Calculated elastic constant C44 and minimum optical phonon frequency for crystals of space group P3m1

The table below lists 13 crystals of space group P3m1 with their elastic constant C44 and minimum optical phonon frequency. All values were calculated with PBE in VASP.

| crystal | C44 (GPa) | min. optical phonon at Γ (cm⁻¹) |
|---|---|---|
| MgBe3O4 | 50.39 | 130 |
| InBPN | 48.03 | 129 |
| HfMoC | 41.42 | 124 |
| YGaN2 | 31.20 | 118 |
| Si4SnC5 | 125.76 | 101 |
| InBAsN | 40.16 | 92 |
| NbSiC2 | 39.07 | 84 |
| InCuAgPd | 41.94 | 63 |
| Al3SbAs2 | 30.88 | 53 |
| Al2GaSb3 | 25.68 | 43 |
| Mg4Te3Se | 11.20 | 31 |
| ZnHgSe2 | 15.93 | 31 |
| Cd2HgTe2S | 12.04 | 21 |

Crystals with a higher elastic constant C44 mostly have a higher minimum optical phonon frequency as well. InCuAgPd and YGaN2 go against this tendency. With an elastic constant C44 of 41.94 GPa, InCuAgPd is above YGaN2 (31.20 GPa), while the minimum optical phonon frequency of InCuAgPd, 63 cm⁻¹, is lower than that of YGaN2, 118 cm⁻¹.